Using PET-MAD-S 1.6 in UPET 0.3.1, we calculated the Young's modulus, formation energy and bulk modulus of 9 crystals of space group C2/m, and the results are listed below.

\begin{tabular}{lrrr}
\hline
crystal & Young's modulus (GPa) & formation energy (eV/atom) & bulk modulus (GPa) \\
\hline
W3Mo4 & 275 & -0.006 & 208.85 \\
W3Si4Ge2 & 372 & -0.144 & 189.81 \\
Pb5Te4Se & 52 & -0.551 & 39.83 \\
Pb4Te2SeS & 57 & -0.592 & 44.70 \\
Pb3SeS2 & 66 & -0.696 & 53.19 \\
Sc3AlGa2N6 & 328 & -1.382 & 212.05 \\
YSc2GaN4 & 283 & -1.569 & 185.84 \\
Zr2HfTiN4 & 332 & -1.943 & 216.17 \\
La2SeNF & 74 & -2.739 & 62.15 \\
\hline
\end{tabular}

There is no obvious link between bulk modulus and formation energy among these crystals. The highest formation energy in the table belongs to W3Mo4 (-0.006 eV/atom). The lowest formation energy belongs to La2SeNF (-2.739 eV/atom). The 4 crystals that contain nitrogen have a mean formation energy of -1.908 eV/atom. The rest average -0.398 eV/atom.